**Table of elastic constant C33 and maximum zone-centre phonon frequency without LO shift for crystals of space group P-3m1**

Here are 12 crystals of space group P-3m1. For each I give the elastic constant C33 and maximum zone-centre phonon frequency without LO shift as I calculated them at the r2SCAN level with VASP.

| crystal | C33 (GPa) | max. phonon at Γ, no LO shift (cm⁻¹) |
|---|---|---|
| SrCd2As2 | 87 | 165.9 |
| Mg2CdBi2 | 68 | 207.1 |
| Mg3Bi2 | 79 | 241.0 |
| YbMg2Sb2 | 80 | 245.8 |
| CaMg2Sb2 | 74 | 251.9 |
| Mg3As2 | 103 | 293.4 |
| La2O3 | 135 | 442.5 |
| Sc2InN3 | 401 | 631.8 |
| Sc2AlN3 | 505 | 718.1 |
| GaInCu2O4 | 426 | 742.1 |
| ScGaCu2O4 | 448 | 756.1 |
| Rb2PtC2 | 316 | 1823.7 |

The spread in elastic constant C33 is set by Sc2AlN3, at 505 GPa, and Mg2CdBi2, at 68 GPa. I see a general trend: a higher maximum zone-centre phonon frequency without LO shift usually comes with a higher elastic constant C33. An exception I noticed is CaMg2Sb2: its maximum zone-centre phonon frequency without LO shift of 251.9 cm⁻¹ is above the 165.9 cm⁻¹ of SrCd2As2, but its elastic constant C33, 74 GPa, is lower than the 87 GPa I get for SrCd2As2. I averaged the elastic constant C33 separately: 451 GPa for the 3 crystals that contain scandium, and 152 GPa for the rest.